Calculated mean nearest-neighbour distance and surface energy of films with (010) faces that contain oxygen

The table below contains 13 films with (010) faces that contain oxygen, together with their mean nearest-neighbour distance and surface energy as calculated in UPET with PET-OMat-S+D3(BJ).

| crystal | crystal structure | film | mean nearest-neighbour distance (Å) | surface energy (J/m²) |
|---|---|---|---|---|
| Si2N2O(010) | Cmc2_1 | 8.3 Å | 1.650 | 2.33 |
| Y2Si2O7(010) | P2_1/c | 5.4 Å | 1.738 | 1.25 |
| Si3GeO8(010) | Immm | 9.0 Å | 1.754 | 1.58 |
| NbVO5(010) | Cm | 5.6 Å | 1.763 | 0.66 |
| TaVO5(010) | P2_1/m | 3.7 Å | 1.789 | 0.65 |
| MgVO3(010) | Cmcm | 15.2 Å | 1.846 | 0.99 |
| HfSiO4(010) | Cmmm | 13.0 Å | 1.848 | 1.53 |
| TiO2(010) | Pbca | 9.3 Å | 1.849 | 1.23 |
| LiTaO3(010) | Cmcm | 7.5 Å | 1.882 | 2.93 |
| MgZnO2(010) | Cm | 4.9 Å | 1.915 | 1.47 |
| GeSnO4(010) | Cmmm | 6.6 Å | 1.937 | 1.14 |
| In2CuAuO4(010) | C2/m | 6.6 Å | 1.985 | 1.09 |
| Sr2HfO4(010) | Pbam | 5.2 Å | 2.154 | 1.44 |

The mean nearest-neighbour distance and the surface energy show no clear relation in this table. The surface energy is highest for LiTaO3(010), at 2.93 J/m², and lowest for TaVO5(010), at 0.65 J/m².